**Table of maximum gap near the Fermi level and defect formation energy: oxygen interstitials**

For 9 oxygen interstitials, maximum gap near the Fermi level and defect formation energy were calculated with PBE+D3(BJ) in GPAW 26.7.0, and the table gives the results.

\begin{tabular}{lrrrr}
\hline
crystal & crystal structure & defect & max. gap near the Fermi level (eV) & defect formation energy (eV) \\
\hline
Bi3SbTe5S & Cm & O interstitial, cell of 31 atoms & 0.2 & -0.7 \\
WMoSe4 & P-6m2 & O interstitial, cell of 25 atoms & 0.7 & 0.9 \\
W3MoSe6S2 & P3m1 & O interstitial, cell of 37 atoms & 0.6 & 0.1 \\
HgO & P3\_221 & O interstitial, −0.75\% biaxial strain in the (0001) plane, cell of 25 atoms & 1.0 & 1.9 \\
W2Se3S & P3m1 & O interstitial, cell of 25 atoms & 0.7 & 0.1 \\
W2SeS3 & P3m1 & O interstitial, cell of 37 atoms & 0.3 & 0.9 \\
ZrSnSeS3 & P3m1 & O interstitial, cell of 25 atoms & 0.6 & -1.8 \\
W2MoS6 & Cm & O interstitial, cell of 28 atoms & 0.8 & 2.0 \\
TiSnSeS3 & P3m1 & O interstitial, cell of 25 atoms & 0.2 & -1.2 \\
\hline
\end{tabular}

Where the defect formation energy is higher, the maximum gap near the Fermi level is mostly larger too. The tendency fails for the O interstitial in Bi3SbTe5S and the O interstitial in ZrSnSeS3: defect formation energy -0.7 eV against -1.8 eV, maximum gap near the Fermi level 0.2 eV against 0.6 eV. The crystal with the higher defect formation energy, the O interstitial in Bi3SbTe5S, has the smaller maximum gap near the Fermi level.

The defects carry no charge, and their energies assume exchange of atoms with the pure elements.